## Effective electron mass, band gap and formation energy for a set of crystals of space group Immm

For 13 crystals of space group Immm, the table gives effective electron mass, band gap and formation energy. The values come from PBE calculations run in Quantum ESPRESSO. Mean atomic masses come straight from the formulas, not from the calculations.

| crystal | electron mass (mₑ) | band gap (eV) | formation energy (eV/atom) | mean atomic mass (u) |
|---|---|---|---|---|
| SrCa2F6 | 0.54 | 6.97 | -3.92 | 31.31 |
| ZrHf3O8 | 0.89 | 3.78 | -3.49 | 62.89 |
| Si3SnO8 | 0.35 | 3.07 | -2.24 | 27.58 |
| La3Si2N3O4 | 0.48 | 1.02 | -2.17 | 48.24 |
| Na3Ag2F5 | 0.51 | 1.03 | -2.02 | 37.97 |
| Rb4AgCl5 | 0.57 | 2.78 | -1.65 | 62.70 |
| Sc6InN7 | 0.28 | 0.42 | -1.59 | 34.47 |
| Sc2GaN3 | 0.39 | 0.90 | -1.23 | 33.61 |
| Sc2InN3 | 0.43 | 1.16 | -1.14 | 41.13 |
| Y2InN3 | 0.39 | 1.27 | -1.04 | 55.78 |
| YSc2In2N5 | 0.16 | 1.02 | -0.95 | 47.85 |
| MgPb2SeS2 | 0.23 | 0.57 | -0.77 | 96.97 |
| YGa4N5 | 0.38 | 0.40 | -0.24 | 43.78 |

On the whole, effective electron mass runs against formation energy: where the formation energy is higher, the effective electron mass tends to be smaller. The trend does not hold for Sc2InN3 and Si3SnO8. Although the formation energy of Sc2InN3 is higher (-1.14 eV/atom versus -2.24 eV/atom), its effective electron mass is larger (0.43 mₑ versus 0.35 mₑ). At the top of the range in effective electron mass stands ZrHf3O8 with 0.89 mₑ. At the bottom stands YSc2In2N5 with 0.16 mₑ.